## Values of effective electron mass and band gap in crystals of four elements

Calculations with LDA, run in VASP, provide the effective electron mass and band gap of the 6 crystals of four elements below. Before these calculations, a relaxation with r2SCAN fixed the crystal structures. Unlike the other columns, the mean atomic mass follows directly from the formula, not from the calculations.

```json
[
  {"crystal": "Ca2TaAlO6", "structure": "Fm-3m", "mean atomic mass (u)": 38, "electron mass (mₑ)": 0.72, "band gap (eV)": 3.5},
  {"crystal": "SrSc2TiO6", "structure": "R32", "mean atomic mass (u)": 32, "electron mass (mₑ)": 1.06, "band gap (eV)": 2.2},
  {"crystal": "SrTiGa2O6", "structure": "R32", "mean atomic mass (u)": 37, "electron mass (mₑ)": 1.10, "band gap (eV)": 1.9},
  {"crystal": "Sr3HfTiO7", "structure": "I4mm", "mean atomic mass (u)": 50, "electron mass (mₑ)": 0.65, "band gap (eV)": 1.8},
  {"crystal": "ZrAl2PbO6", "structure": "P4/mmm", "mean atomic mass (u)": 45, "electron mass (mₑ)": 0.69, "band gap (eV)": 1.8},
  {"crystal": "ScGe3H3S6", "structure": "R3m", "mean atomic mass (u)": 35, "electron mass (mₑ)": 0.65, "band gap (eV)": 1.1}
]
```

In most pairs of crystals, the one with the larger effective electron mass also has the larger band gap. One exception involves SrTiGa2O6 and Ca2TaAlO6. The effective electron mass of SrTiGa2O6 (1.10 mₑ) exceeds that of Ca2TaAlO6 (0.72 mₑ), while its band gap (1.9 eV) is smaller than that of Ca2TaAlO6 (3.5 eV). Ca2TaAlO6 shows the largest band gap in the table, at 3.5 eV, while ScGe3H3S6 shows the smallest band gap, at 1.1 eV.